Values of density, lattice parameter a and bulk modulus for 13 crystals of the Cu3Au type are given below. They were computed with CP2K 2026.2 using PBE. The mean atomic mass listed for each crystal follows directly from its formula.

| crystal | density (g/cm³) | a (Å) | bulk modulus (GPa) | mean atomic mass (u) |
|---|---|---|---|---|
| InCd3 | 7.717 | 4.599 | 36.35 | 113.01 |
| ScIn3 | 6.885 | 4.546 | 55.84 | 97.35 |
| Al3In | 4.216 | 4.256 | 59.17 | 48.94 |
| Pt3Pb | 18.426 | 4.149 | 173.29 | 198.11 |
| Ti3Hg | 8.046 | 4.141 | 115.64 | 86.05 |
| ZrZn3 | 7.056 | 4.074 | 93.81 | 71.84 |
| Pt3Sn | 17.298 | 4.073 | 196.02 | 175.99 |
| Ti3Pd | 6.287 | 4.042 | 130.73 | 62.51 |
| ScPd3 | 9.350 | 4.014 | 146.94 | 91.05 |
| PtMo3 | 12.739 | 3.978 | 264.47 | 120.73 |
| GaPt3 | 17.744 | 3.943 | 221.33 | 163.74 |
| TaRu3 | 13.625 | 3.893 | 277.25 | 121.04 |
| TaCo3 | 12.394 | 3.632 | 252.37 | 89.44 |

Of all entries, InCd3 has the largest lattice parameter a, at 4.599 Å, and TaCo3 the smallest, at 3.632 Å. The data show a general tendency for lattice parameter a to fall as bulk modulus rises. The tendency does not hold for Pt3Pb compared with ZrZn3. Although Pt3Pb has the higher bulk modulus (173.29 GPa, against 93.81 GPa for ZrZn3), its lattice parameter a of 4.149 Å is larger than the 4.074 Å of ZrZn3. Mean lattice parameter a: 4.467 Å for the 3 crystals that contain indium, 3.994 Å for the rest.